# Crystals of space group P4/mmm that contain phosphorus: density and volume per atom

Here you find calculated density and volume per atom for 11 crystals of space group P4/mmm that contain phosphorus. The method is PBE, and the program is GPAW. The column with mean atomic mass is not a result of the calculations. It follows directly from the formula.

```
crystal	density (g/cm³)	mean atomic mass (u)	volume per atom (Å³)
InPt5P	16.47	160.2	16.145
Cu2PbPN	7.69	75.9	16.387
Ba2TaPO6	6.90	58.3	14.030
YPbPSe	6.48	101.5	26.017
LuScP2	5.86	70.5	19.962
Ba2AlPSe6	5.17	80.6	25.899
Zn4P2S	4.69	50.8	17.995
Sc2PBr3	3.90	60.1	25.596
MgCuPCl	3.59	38.6	17.815
SrCaPBr	3.45	59.6	28.688
Sc2PBrCl2	3.14	45.3	23.935
```

Compare the density and mean atomic mass columns. Mostly, where the density is higher, the mean atomic mass is higher too. The trend is not strict. For Ba2TaPO6 the density is 6.90 g/cm³, for Ba2AlPSe6 it is 5.17 g/cm³. So Ba2TaPO6 has the higher density. But the mean atomic mass of Ba2TaPO6 (58.3 u) is lower than that of Ba2AlPSe6 (80.6 u). Why is Ba2AlPSe6 less dense than Ba2TaPO6? Its atoms are heavier, but they take up more room: 25.899 Å³ against 14.030 Å³. Density is mean atomic mass divided by volume per atom. So the larger volume explains it. InPt5P has the highest density in the table, with 16.47 g/cm³. Sc2PBrCl2 has the lowest density, with 3.14 g/cm³. 3 crystals in the table contain bromine. Their mean density is 3.50 g/cm³. For the others, the mean is 7.11 g/cm³.

These calculations do not show whether all of these crystals can be made. Some exist only on paper.